# Shear modulus and elastic constant C13 in crystals of two elements

The table below lists the shear modulus and elastic constant C13 of 12 crystals of two elements. I calculated all values with PBEsol in the unnamed plane-wave code.

```
crystal  structure  shear modulus (GPa)  C13 (GPa)
ThAg2       P6/mmm                   41         64
Ta3Cu2      I4/mmm                   72        149
MnAl        P4/mmm                   90        118
Y2O3         P-4m2                   48         58
CdO       P4_2/mnm                   14         98
TaN       wurtzite                   71        220
ZrC      NiAs type                  142        171
NbW8        I4/mmm                  147        195
AgPt        P4/mmm                   50        158
Th3Al2      P4/mbm                   37         49
Ta2Pt       I4/mcm                  110        138
Zn3Pt        P-6m2                   45        100
```

NbW8 has the highest shear modulus here (147 GPa), while CdO sits at the other end with 14 GPa. The elastic constant C13 and the shear modulus largely move in step: the higher the one, the higher the other, as a rule. The rule does not hold for TaN compared with Ta2Pt. Its elastic constant C13 is higher (220 GPa versus 138 GPa), but its shear modulus is lower (71 GPa versus 110 GPa).